This page gathers band gaps for 10 crystals that contain scandium. None of these numbers are measured. They come from PBEsol calculations run in Quantum ESPRESSO 7.5. The geometries come from an earlier relaxation with PBE. The mean atomic mass does not come out of the calculations but follows from the chemical formula.

```
crystal     structure  band gap (eV)  mean atomic mass (u)
BaScAlB2O7         R3          4.500                 28.57
ScNbO4          P-4m2          1.864                 33.64
Sc3AlInN5         R3m          0.851                 34.67
LaSc2AlO6          R3          4.126                 35.18
Y3Sc3GaN7         R3m          0.232                 40.67
ScCuSi          P-62m          0.000                 45.53
ScInN2             Cm          1.402                 46.95
ScIn2N3            Cc          1.191                 52.77
ScHf3Al12        P4mm          0.000                 56.51
ScRu        CsCl type          0.000                 73.01
```

The mean band gap is 3.497 eV for the 3 crystals that contain oxygen and 0.525 eV for all others. If you compare pairs of crystals, the one with the larger band gap mostly has the lower mean atomic mass. An example that breaks the pattern: ScInN2 (band gap 1.402 eV, mean atomic mass 46.95 u) and Sc3AlInN5 (band gap 0.851 eV, mean atomic mass 34.67 u). Although the band gap of ScInN2 is larger, its mean atomic mass is higher.

Calculations of this kind do not tell us whether all of these crystals can actually be made. Some of them exist only on paper.